### Formation energy and minimum direct gap of crystals that contain chlorine

The formation energy and minimum direct gap in this table come from rev-vdW-DF2 calculations in VASP and cover 17 crystals that contain chlorine.

| crystal | formation energy (eV/atom) | minimum direct gap (eV) |
|---|---|---|
| CaCl2 (R-3m) | −2.59 | 5.390 |
| MgCl2 (CdI2 type) | −2.07 | 5.388 |
| HfCl4 (P2/c) | −2.00 | 3.872 |
| BaSnCl4 (R-3m) | −1.94 | 3.797 |
| CdPbCl4 (P2/m) | −1.23 | 3.531 |
| ZrCl4 (P2/c) | −1.98 | 3.504 |
| GeSnCl4 (C2/m) | −1.01 | 2.520 |
| SnPbCl2O2 (Pc) | −1.34 | 2.433 |
| GaInBr2Cl2 (C2/m) | −1.00 | 1.888 |
| CdPtCl6 (R-3m) | −0.78 | 1.729 |
| Ga2PCl (R3m) | −0.39 | 1.677 |
| In2BrCl (Amm2) | −0.92 | 1.399 |
| NbTl3P2Cl2 (Fmm2) | −0.44 | 1.169 |
| TaI2Cl2 (Immm) | −1.17 | 1.020 |
| Sn2SbS2Cl3 (Cmc2_1) | −0.77 | 0.999 |
| AuBiCl4 (Cmmm) | −0.70 | 0.864 |
| InCuCl4 (C2/m) | −0.96 | 0.504 |

I see a general tendency for a higher formation energy to go with a smaller minimum direct gap. Ga2PCl does not fit the trend. Compared with InCuCl4, its formation energy is higher (−0.39 eV/atom against −0.96 eV/atom), while its minimum direct gap is larger (1.677 eV against 0.504 eV). CdPtCl6 and TaI2Cl2 likewise do not fit. Of the two, CdPtCl6 has the higher formation energy, −0.78 eV/atom as opposed to −1.17 eV/atom, yet I get a minimum direct gap of 1.729 eV for CdPtCl6, which is larger than the 1.020 eV of TaI2Cl2. Of all entries, CaCl2 has the largest minimum direct gap, at 5.390 eV, and InCuCl4 has the smallest, at 0.504 eV. For the crystals that contain indium, 3 in all, the minimum direct gap averages 1.264 eV. For the remaining ones it averages 2.707 eV.